The table below lists the elastic constant C44, basal-plane product of resistivity and mean free path and c-axis phonon-limited resistivity at 300 K of 10 crystals of three elements. All values were calculated with PBEsol in the unnamed code.

```
crystal  structure  C44 (GPa)  basal-plane product of resistivity and mean free path (×10⁻¹⁶ Ω m²)  c-axis phonon-limited resistivity at 300 K (μΩ cm)
TaCo2Cu     P4/mmm        154                                                                33.66                                                9.70
TiNbN         P3m1         93                                                                32.98                                               28.37
TiTaN2       P-6m2        131                                                                16.61                                               13.02
BaAlSi       P-6m2         39                                                                16.21                                              209.57
TiAlCu        I4mm        112                                                                13.51                                               20.28
CaCuO2      P4/mmm         39                                                                12.27                                              237.80
Ta3VN2        P3m1        121                                                                10.56                                               16.58
ZrVB2       P4/mmm         82                                                                 9.57                                                9.67
LaGa3Rh       I4mm         34                                                                 9.54                                               52.25
WMoC           R3m        117                                                                 7.29                                               16.34
```

In most cases, a higher c-axis phonon-limited resistivity at 300 K goes together with a lower elastic constant C44. Comparing Ta3VN2 with ZrVB2 shows an exception. The c-axis phonon-limited resistivity at 300 K of Ta3VN2 is higher (16.58 μΩ cm against 9.67 μΩ cm), while its elastic constant C44 is higher (121 GPa against 82 GPa). The c-axis phonon-limited resistivity at 300 K ranges from 9.67 μΩ cm for ZrVB2 to 237.80 μΩ cm for CaCuO2.